Debye temperature, elastic constant C11 and elastic constant C12 for crystals of two elements: calculated values

Below, the Debye temperature, elastic constant C11 and elastic constant C12 are listed for 7 crystals of two elements. These values were obtained from calculations with rVV10 in the unnamed plane-wave code.

| crystal | elastic Debye temperature (K) | C11 (GPa) | C12 (GPa) |
|---|---|---|---|
| YCu (CsCl type) | 289 | 116.7 | 51.3 |
| TiN (rock salt) | 902 | 499.4 | 189.9 |
| ThC (rock salt) | 326 | 219.4 | 89.9 |
| PdSe2 (Pa-3) | 191 | 97.1 | 75.2 |
| MgAu (CsCl type) | 217 | 101.5 | 70.7 |
| PdTe2 (Pa-3) | 193 | 100.7 | 55.3 |
| ThN (rock salt) | 351 | 319.8 | 100.3 |

The Debye temperature ranges from 191 K for PdSe2 to 902 K for TiN. If the table is sorted by elastic constant C11, the Debye temperature is found to be sorted in the same order as well, with no crystal out of place.